**Calculated density of states near the Fermi level and change in volume per atom of point defects in crystals that contain germanium**

This entry collects density of states near the Fermi level and change in volume per atom for 9 point defects in crystals that contain germanium. The values come from PBEsol calculations carried out in the unnamed plane-wave code.

| crystal | crystal structure | defect | DOS within 0.4 eV of the Fermi level (states/eV per atom) | change in volume (%) |
|---|---|---|---|---|
| Si3Ge4C3 | R3m | As-doped, cell of 30 atoms | 0.214 | 2.13 |
| Si5Ge5SnC | Pm | Sb-doped, cell of 24 atoms | 0.137 | 3.36 |
| Sr2Ni2SiGe | Pmm2 | Ga-doped, cell of 24 atoms | 0.793 | 0.25 |
| Ti5Ge3 | P6_3/mcm | Zr-doped, cell of 32 atoms | 0.721 | 1.07 |
| ThNi2Ge2 | I4/mmm | Pb-doped, +0.75% biaxial strain in the (001) plane, cell of 25 atoms | 0.602 | 1.70 |
| GeSn | C2/m | 10% Si, +4.5% biaxial strain in the (010) plane | 0.419 | -1.39 |
| W2Si3Ge | Cmmm | Mo-doped, cell of 24 atoms | 0.163 | -0.07 |
| NiPtGe | Pmmn | 8.33% Cu | 0.453 | 0.40 |
| Si3GeSn4 | R3m | Al-doped, +1% biaxial strain in the (0001) plane, cell of 32 atoms | 0.172 | 0.57 |

The density of states near the Fermi level ranges from 0.137 states/eV per atom for Sb-doped Si5Ge5SnC to 0.793 states/eV per atom for Ga-doped Sr2Ni2SiGe. No clear trend links the change in volume per atom to the density of states near the Fermi level among these crystals. Crystals that contain nickel, of which there are 3, have a mean density of states near the Fermi level of 0.616 states/eV per atom. The rest average 0.304 states/eV per atom.